**Young's modulus and volume per atom of crystals of the CsCl type**

We ran rev-vdW-DF2 calculations in VASP on 8 crystals of the CsCl type, and what you see in the table are the resulting Young's modulus and volume per atom.

\begin{tabular}{lrr}
\hline
crystal & Young's modulus (GPa) & volume per atom (Å³) \\
\hline
TlI & 25 & 37.07 \\
YIn & 58 & 26.00 \\
YZn & 86 & 22.33 \\
AlNi & 191 & 11.91 \\
AlIr & 246 & 13.58 \\
AlCo & 281 & 11.40 \\
AlRu & 281 & 13.38 \\
RuSi & 286 & 12.56 \\
\hline
\end{tabular}

For Young's modulus, the two ends are RuSi at 286 GPa and TlI at 25 GPa. A crystal with a higher Young's modulus here usually has a smaller volume per atom, though it isn't a strict rule. Not every crystal fits, though. AlRu has a Young's modulus of 281 GPa against 191 GPa for AlNi, but its volume per atom, at 13.38 Å³, is larger than the 11.91 Å³ of AlNi. Take the 4 crystals that contain aluminium. Their mean Young's modulus is 250 GPa. For the remaining crystals it's 114 GPa.